# Table of change in volume per atom, distance to the site's neighbours and density of states near the Fermi level for point defects in crystals that contain sulfur

Below are the change in volume per atom, distance to the site's neighbours and density of states near the Fermi level of 9 point defects in crystals that contain sulfur. All values come from PBEsol calculations run in the unnamed code.

| crystal | crystal structure | defect | change in volume (%) | mean distance to neighbours (Å) | DOS within 0.4 eV of the Fermi level (states/eV per atom) |
|---|---|---|---|---|---|
| Ni3S4 | Fd-3m | Ga-doped, cell of 28 atoms | 2.03 | 2.375 | 0.56 |
| Zr2S | CdI2 type | Te-doped, cell of 27 atoms | 2.52 | 2.719 | 0.58 |
| ScS | rock salt | 12.5% Se | 2.12 | 2.717 | 0.49 |
| Cu3SbS4 | I-42m | 12.5% N | −5.86 | 1.966 | 0.41 |
| TiS | NiAs type | Cl-doped, cell of 36 atoms | 0.10 | 2.504 | 0.57 |
| Cu2GeS3 | Imm2 | In-doped, cell of 30 atoms | 1.41 | 2.470 | 0.24 |
| Zr2CS | P6_3/mmc | P-doped, cell of 32 atoms | 0.24 | 2.646 | 0.21 |
| Ir3S8 | R-3 | Cl-doped, cell of 33 atoms | 0.98 | 2.488 | 0.24 |
| V5S4 | I4/m | N-doped, cell of 27 atoms | −2.01 | 2.136 | 0.62 |

The distance to the site's neighbours is largest for Te-doped Zr2S (2.719 Å) and smallest for Cu3SbS4 with 12.5% N (1.966 Å). Where the change in volume per atom is larger, the distance to the site's neighbours is mostly larger too. Ga-doped Ni3S4 departs from this pattern relative to Cl-doped TiS. Its change in volume per atom is larger, 2.03 % against 0.10 %, while its distance to the site's neighbours is smaller, 2.375 Å against 2.504 Å.